### Table of density, volume per atom and band gap for crystals that contain bromine

For 17 crystals that contain bromine, the table gives the density, volume per atom and band gap, all calculated in SIESTA 5.4.2 at the PBEsol+D3(BJ) level.

```
crystal,density (g/cm³),volume per atom (Å³),band gap (eV)
Zn6P3BrCl2 (P31m),4.069,21.63,0.000
Zn6P3Br2Cl (P31m),4.269,22.06,0.000
Cd2AsBr (P3m1),5.390,29.24,0.000
Bi4AsTe4Br (C2/m),8.040,31.00,0.000
Zn2AsBr (R3m),4.976,23.83,0.000
Cs2Tl2BrCl5 (I4mm),4.644,33.31,0.332
In2PBr (Pmn2_1),5.576,25.35,0.572
NaCdHBr2 (Pmmm),4.660,21.11,1.459
BaBiBrO2 (I4mm),7.153,21.27,1.538
NaZnHBr2 (Pmmm),4.404,18.79,1.558
Cd3Br4F2 (I4/mmm),4.446,28.83,1.963
LiBiBr2Cl2 (Cmmm),4.498,27.48,2.475
NaMgHBr2 (Pmmm),3.421,20.20,3.787
Cs2NaLaBr4Cl2 (I4/mmm),3.994,34.02,4.278
NaBr (rock salt),3.480,24.55,4.362
Na2BrCl (P4/mmm),2.931,22.85,4.759
Na4BrCl3 (Pm-3m),2.635,21.91,5.023
```

Zn6P3BrCl2 and Cs2NaLaBr4Cl2 nearly match in density (4.069 g/cm³ and 3.994 g/cm³), while their values of band gap, 0.000 eV and 4.278 eV, are clearly apart. There is a general tendency here: the band gap is mostly smaller where the density is higher. Compare BaBiBrO2 with Zn6P3BrCl2. Although the density of BaBiBrO2 is higher (7.153 g/cm³ against 4.069 g/cm³), its band gap is larger, at 1.538 eV against 0.000 eV. On average, the band gap is 3.604 eV for the 7 crystals that contain sodium and 0.688 eV for the rest.